## A table of crystals of four elements and their density of states near the Fermi level and Fermi velocity

The table lists 7 crystals of four elements. For each one it gives the density of states near the Fermi level and Fermi velocity. All values were calculated with LDA in VASP 6.6.1.

| crystal | structure | DOS within 0.2 eV of the Fermi level (states/eV per atom) | mean Fermi velocity (×10⁵ m/s) |
|---|---|---|---|
| CuAgAuSn | F-43m | 0.219 | 11.2 |
| NbCuPtRu | P4mm | 0.341 | 3.5 |
| NbAlPtRu | P4mm | 0.692 | 4.1 |
| NbRuCN | P-6m2 | 0.739 | 3.9 |
| MnPbAsP | P3m1 | 0.754 | 3.8 |
| VGeSnC | P3m1 | 0.924 | 1.9 |
| TaMnAlPt | F-43m | 0.948 | 2.5 |

TaMnAlPt has the highest density of states near the Fermi level in the table, at 0.948 states/eV per atom. CuAgAuSn has the lowest, at 0.219 states/eV per atom. There is a clear trend. A higher density of states near the Fermi level tends to come with a lower Fermi velocity. A few crystals may break it. The tendency does not hold for NbRuCN and NbCuPtRu. With 0.739 states/eV per atom against 0.341 states/eV per atom, NbRuCN has the higher density of states near the Fermi level, but with 3.9 ×10⁵ m/s against 3.5 ×10⁵ m/s, its Fermi velocity is higher.